I used the unnamed code with r2SCAN+rVV10 to calculate the band gap, longitudinal speed of sound and Poisson's ratio of 6 crystals that contain oxygen. The table collects the results.

| crystal | band gap (eV) | longitudinal speed of sound (km/s) | Poisson's ratio |
|---|---|---|---|
| WMo2O9 (Cmmm) | 0.260 | 8.341 | 0.2400 |
| W2MoO9 (Cmmm) | 0.563 | 7.842 | 0.2400 |
| Ca4Bi2O (I4/mmm) | 1.148 | 4.252 | 0.2232 |
| MnNiO3 (R-3) | 1.761 | 8.007 | 0.2794 |
| In2Ag3BiO6 (C2/m) | 2.143 | 4.514 | 0.4006 |
| La2MnCdO6 (R-3) | 2.588 | 5.547 | 0.3757 |

I find that a larger band gap usually goes with a higher Poisson's ratio here. The tendency does not hold for Ca4Bi2O and WMo2O9. The band gap of Ca4Bi2O is larger (1.148 eV against 0.260 eV), but its Poisson's ratio (0.2232) is lower than that of WMo2O9 (0.2400). The band gap of La2MnCdO6, 2.588 eV, is the largest in the table, and that of WMo2O9, 0.260 eV, is the smallest.